## Results for films that contain tantalum: surface energy and work function

The table below holds the surface energy and work function of 9 films that contain tantalum, obtained from PBE calculations performed in CP2K 2026.2.

| crystal | crystal structure | film | surface energy (J/m²) | work function (eV) |
|---|---|---|---|---|
| ZrTa3C4(010) | P2_1/m | 6.4 Å | 3.35 | 4.1 |
| Ta2Si(101) | I4/mcm | 7.9 Å | 2.63 | 4.2 |
| ZrTa2Si6(001) | C222 | 20.1 Å | 2.39 | 4.3 |
| TaSiGe(0001) | P3_212 | 13.4 Å | 2.00 | 4.3 |
| TaGe2(0001) | P6_222 | 9.0 Å | 1.75 | 4.4 |
| TaWO4(010) | Cmmm | 10.7 Å | 1.39 | 4.6 |
| TaNbSb2(010) | Imm2 | 7.5 Å | 1.61 | 4.6 |
| TaIrSi(010) | Pnma | 5.7 Å | 2.86 | 4.8 |
| TaNbP2(010) | Imm2 | 8.4 Å | 2.76 | 4.9 |

The surface energy varies without a discernible dependence on the work function. The surface energy spans from 1.39 J/m² for TaWO4(010) to 3.35 J/m² for ZrTa3C4(010).